### Crystals that contain scandium: calculated effective hole mass, minimum direct gap and effective electron mass

For 7 crystals that contain scandium, we calculated the effective hole mass, minimum direct gap and effective electron mass with vdW-DF2, using SIESTA 5.4.2. The results are given below. The geometries entering these calculations had been relaxed with r2SCAN.

<table>
<tr><th>crystal</th><th>structure</th><th>hole mass (mₑ)</th><th>minimum direct gap (eV)</th><th>electron mass (mₑ)</th></tr>
<tr><td>YScIn2N4</td><td>Cm</td><td>0.584</td><td>1.21</td><td>0.154</td></tr>
<tr><td>Sc3Al2GaN6</td><td>Pmm2</td><td>0.467</td><td>1.00</td><td>0.404</td></tr>
<tr><td>Sc2Hg3Sb4</td><td>P-43m</td><td>0.139</td><td>0.63</td><td>0.450</td></tr>
<tr><td>Sc3Al2InN6</td><td>Pmm2</td><td>0.473</td><td>1.06</td><td>0.457</td></tr>
<tr><td>Sc2TaBiO8</td><td>I-4</td><td>1.914</td><td>1.78</td><td>1.573</td></tr>
<tr><td>Sc2TaNbO8</td><td>I-4</td><td>1.780</td><td>3.65</td><td>2.496</td></tr>
<tr><td>Sc2TaVO8</td><td>I-4</td><td>2.155</td><td>2.52</td><td>3.246</td></tr>
</table>

Sc2TaVO8 has the largest effective electron mass in the table, and YScIn2N4 has the smallest effective electron mass. Where the effective electron mass is larger, the minimum direct gap is usually larger too. Compared with YScIn2N4, Sc2Hg3Sb4 has a larger effective electron mass (0.450 mₑ against 0.154 mₑ) but a smaller minimum direct gap (0.63 eV against 1.21 eV), contrary to the trend.